For 9 crystals of space group Cm, we calculated the mean nearest-neighbour distance and formation energy. The calculations used PBE and were carried out in VASP.

```
crystal        mean nearest-neighbour distance (Å)  formation energy (eV/atom)
Cd4HgTe3S2                                   2.662                       -0.42
Ga4InSb2As3                                  2.547                       -0.24
Ga5InSb3As2P                                 2.545                       -0.22
SiGe3Sn2                                     2.512                        0.06
Ga4In4As3P5                                  2.469                       -0.28
CoNi2Pt4IrSi8                                2.371                       -0.62
Nb2WCN2                                      2.206                       -0.76
ZrHfTa2Nb2N6                                 2.203                       -1.30
Hf2WMoO10                                    1.895                       -2.59
```

The mean nearest-neighbour distance and the formation energy mostly move together. A larger mean nearest-neighbour distance usually comes with a higher formation energy. Cd4HgTe3S2 and SiGe3Sn2 go against this tendency. Cd4HgTe3S2 has the larger mean nearest-neighbour distance, 2.662 Å against 2.512 Å. Yet its formation energy is lower, -0.42 eV/atom against 0.06 eV/atom.